Listed below are the ionisation energy, electron affinity, band gap and mean nearest-neighbour distance of 6 films that contain magnesium, each of them calculated at the r2SCAN+rVV10 level with the unnamed code.

<table>
<tr><th>crystal</th><th>crystal structure</th><th>film</th><th>ionisation energy (eV)</th><th>electron affinity (eV)</th><th>band gap (eV)</th><th>mean nearest-neighbour distance (Å)</th></tr>
<tr><td>MgNiO3(0001)</td><td>R-3</td><td>9.0 Å</td><td>8.10</td><td>6.347</td><td>1.749</td><td>1.87</td></tr>
<tr><td>MgZn3O4(11-20)</td><td>P3m1</td><td>8.2 Å</td><td>5.94</td><td>3.862</td><td>2.076</td><td>1.92</td></tr>
<tr><td>MgVO3(010)</td><td>Cmcm</td><td>15.2 Å</td><td>5.20</td><td>3.744</td><td>1.459</td><td>1.82</td></tr>
<tr><td>MgCdS2(11-20)</td><td>P3m1</td><td>10.2 Å</td><td>6.49</td><td>3.646</td><td>2.842</td><td>2.43</td></tr>
<tr><td>MgZnO2(010)</td><td>Pmc2_1</td><td>16.8 Å</td><td>5.17</td><td>3.059</td><td>2.112</td><td>1.94</td></tr>
<tr><td>BaMg2As2(11-20)</td><td>P-3m1</td><td>6.7 Å</td><td>3.96</td><td>2.979</td><td>0.981</td><td>2.76</td></tr>
</table>

- Broadly speaking, the mean nearest-neighbour distance falls as the electron affinity rises in this set, so that crystals with a larger electron affinity mostly show a smaller mean nearest-neighbour distance.
- The comparison between MgNiO3(0001) and MgVO3(010) does not fit this picture. The electron affinity of MgNiO3(0001) is 6.347 eV, larger than the 3.744 eV of MgVO3(010), but the mean nearest-neighbour distance of MgNiO3(0001) is larger, at 1.87 Å compared with 1.82 Å.
- The largest mean nearest-neighbour distance in the table is found for BaMg2As2(11-20), namely 2.76 Å, and the smallest for MgVO3(010), namely 1.82 Å.